Crystals of space group P6/mmm: entropy at 298 K, mean nearest-neighbour distance and elastic constant C13

Calculations with UPET 0.3.1 at the PET-OMAD-S level furnish the entropy at 298 K, mean nearest-neighbour distance and elastic constant C13 of the 17 crystals of space group P6/mmm collected in the following table.

| crystal | entropy at 298 K (J/(K·mol of atoms)) | mean nearest-neighbour distance (Å) | C13 (GPa) |
|---|---|---|---|
| YCo3B2 | 21.97 | 2.19 | 166.91 |
| LuCo3B2 | 24.18 | 2.18 | 163.99 |
| ZrB2 | 12.74 | 2.06 | 129.33 |
| CaPt5 | 40.31 | 2.73 | 128.47 |
| HfB2 | 15.34 | 2.04 | 127.06 |
| Hf3AlB8 | 14.53 | 2.01 | 126.33 |
| Hf3TiB8 | 13.82 | 2.01 | 124.79 |
| YCu5 | 35.63 | 2.53 | 80.53 |
| CaCu5 | 34.27 | 2.54 | 71.58 |
| ScB2 | 11.66 | 2.04 | 60.22 |
| YZn5 | 36.94 | 2.63 | 58.02 |
| Ti | 30.16 | 2.67 | 45.07 |
| MgSc3B8 | 11.45 | 2.03 | 44.37 |
| CaZn5 | 37.48 | 2.66 | 44.18 |
| SrZn5 | 40.06 | 2.70 | 43.43 |
| Mg3ScB8 | 11.40 | 2.01 | 32.04 |
| MgB2 | 11.32 | 2.01 | 16.25 |

The entropy at 298 K and the mean nearest-neighbour distance broadly rise together: where the one is higher, the other is usually larger as well. Compare Hf3AlB8 with ScB2: the entropy at 298 K is higher for Hf3AlB8 (14.53 J/(K·mol of atoms), against 11.66 J/(K·mol of atoms)), whereas the mean nearest-neighbour distance is smaller (2.01 Å, against 2.04 Å).